For 10 films with (010) faces we compute the electron affinity, ionisation energy and band gap with PBE, using Quantum ESPRESSO 7.5, and collect the results in the table below.

```
crystal,crystal structure,film,electron affinity (eV),ionisation energy (eV),band gap (eV)
SiGeO4(010),P2_1/c,4.4 Å,5.6,8.64,3.09
TaVO5(010),P2_1/m,5.6 Å,4.9,6.90,2.03
Sb2Te2S(010),C2/m,6.2 Å,4.5,4.76,0.25
Al3As2P(010),Imm2,18.0 Å,4.4,5.40,1.01
AlGa5P6(010),Cm,17.5 Å,4.2,5.39,1.14
AlGa2As3(010),Imm2,12.2 Å,4.1,5.08,0.99
Ge2Sn(010),Imm2,"6.4 Å, H-capped",4.0,4.71,0.72
Ga4As3P(010),Cm,8.0 Å,3.9,5.05,1.13
SiGeSn(010),Cm,"4.2 Å, H-capped",3.2,4.98,1.78
LaLuO3(010),P2_1/m,7.5 Å,1.4,4.36,2.95
```

A larger electron affinity tends to go with a higher ionisation energy in this table. Compare Sb2Te2S(010) with AlGa2As3(010). The electron affinity of Sb2Te2S(010) is larger (4.5 eV against 4.1 eV), while its ionisation energy is lower (4.76 eV against 5.08 eV).

The tendency fails again for Ge2Sn(010) and SiGeSn(010). Ge2Sn(010) has the larger electron affinity, 4.0 eV against 3.2 eV, while its ionisation energy of 4.71 eV remains lower than the 4.98 eV we find for SiGeSn(010). SiGeO4(010) shows the highest ionisation energy in the table (8.64 eV), while LaLuO3(010) shows the lowest (4.36 eV).